I ran MACE-MPA-0 calculations in MACE for 16 films that contain nitrogen, and the table gives their mean nearest-neighbour distance and surface energy.

```
crystal        crystal structure    film  mean nearest-neighbour distance (Å)  surface energy (J/m²)
TaFeN2(11-20)              P-6m2   5.9 Å                                 1.98                   0.78
TiNbN2(001)             I4_1/amd   6.4 Å                                 2.11                   1.09
ZrTi3N4(110)              P4/mmm   8.6 Å                                 2.08                   1.22
InN(110)             zinc blende  16.1 Å                                 2.16                   1.28
ScTiN2(010)                 Pmmn   4.4 Å                                 2.06                   1.38
GaN(110)             zinc blende   4.8 Å                                 1.88                   1.58
HfTiN2(11-20)              P-6m2   6.0 Å                                 2.05                   1.98
VN(11-20)                WC type   8.1 Å                                 1.98                   2.12
HfMoCN(11-20)               P3m1   4.4 Å                                 2.04                   2.18
AlN(110)             zinc blende   9.3 Å                                 1.86                   2.18
BC2N(110)                 P222_1  12.8 Å                                 1.49                   2.20
Ta3WN4(100)                 Imm2   4.4 Å                                 2.07                   2.38
ScN(110)               rock salt  15.8 Å                                 2.16                   2.55
ZrTi5N6(010)                C2/m   9.2 Å                                 2.06                   2.60
Ta2WCN2(010)                Amm2   4.4 Å                                 2.09                   2.62
Ta3CN2(010)                 Amm2   4.6 Å                                 2.03                   2.67
```

In this table, the mean nearest-neighbour distance and the surface energy show no clear relation.